**Table: mean nearest-neighbour distance and density of states at the Fermi level of crystals that contain silicon**

We look at 16 crystals that contain silicon. Their mean nearest-neighbour distance and density of states at the Fermi level were calculated with PBEsol. The code was GPAW.

\begin{tabular}{lrrr}
\hline
crystal & structure & mean nearest-neighbour distance (Å) & DOS at the Fermi level (states/eV per atom) \\
\hline
TaSi2 & P6/mmm & 2.56 & 0.404 \\
PdSi & I4/mcm & 2.43 & 0.244 \\
CoRuSi2Ge2 & R-3m & 2.35 & 0.318 \\
TaMoSi2Ge2 & Cm & 2.65 & 0.274 \\
TaSi2 & I4/mmm & 2.67 & 0.281 \\
CoPdSi2Ge2 & R-3m & 2.37 & 0.252 \\
PdSi & zinc blende & 2.33 & 0.437 \\
HfSi & CsCl type & 2.82 & 1.258 \\
HfCoPtSi2 & I-4m2 & 2.42 & 0.544 \\
NiSi & Pnma & 2.27 & 0.235 \\
TaSi2 & Cmcm & 2.52 & 0.436 \\
CoSi & rock salt & 2.31 & 0.671 \\
CoPdRuSi6 & I4mm & 2.37 & 0.390 \\
MoSi2 & P6/mmm & 2.51 & 0.525 \\
CoIrRuSi6 & I4mm & 2.37 & 0.436 \\
HfCoPdSi2 & I-4m2 & 2.42 & 0.587 \\
\hline
\end{tabular}

Sorting by mean nearest-neighbour distance gives no clear order in density of states at the Fermi level. The two look unrelated in this set. Split the table in two. The 3 crystals that contain hafnium have a mean density of states at the Fermi level of 0.796 states/eV per atom. The rest have a mean of 0.377 states/eV per atom. HfSi has the highest density of states at the Fermi level, at 1.258 states/eV per atom. NiSi has the lowest, at 0.235 states/eV per atom.